Computed maximum zone-centre phonon frequency without LO shift and minimum direct gap of crystals of space group I4/mcm that contain selenium

The table lists the maximum zone-centre phonon frequency without LO shift and minimum direct gap of 6 crystals of space group I4/mcm that contain selenium, calculated at the r2SCAN level with VASP. The mean atomic mass is fixed by the chemical formula and therefore does not depend on the calculations.

| crystal | max. phonon at Γ, no LO shift (cm⁻¹) | minimum direct gap (eV) | mean atomic mass (u) |
|---|---|---|---|
| TlBiSe2 | 161.46 | 0.9 | 142.8 |
| TlSe | 194.06 | 1.0 | 141.7 |
| InTlSe2 | 232.25 | 1.0 | 119.3 |
| InSe | 233.85 | 0.2 | 96.9 |
| GaTlSe2 | 272.61 | 0.8 | 108.0 |
| GaSe | 284.86 | 0.3 | 74.3 |

Of all entries, GaSe shows the highest maximum zone-centre phonon frequency without LO shift, 284.86 cm⁻¹, whereas the maximum zone-centre phonon frequency without LO shift of TlBiSe2, 161.46 cm⁻¹, is the lowest. With some exceptions, the crystals with a higher mean atomic mass show a lower maximum zone-centre phonon frequency without LO shift.

This tendency is not without exceptions. Although GaTlSe2 has the higher mean atomic mass (108.0 u against 96.9 u for InSe), its maximum zone-centre phonon frequency without LO shift of 272.61 cm⁻¹ is higher than that of InSe, 233.85 cm⁻¹. The series GaSe 284.86 cm⁻¹, InSe 233.85 cm⁻¹, TlSe 194.06 cm⁻¹, which differs only in one element taken from successive periods of the same group, shows a steady decrease in maximum zone-centre phonon frequency without LO shift.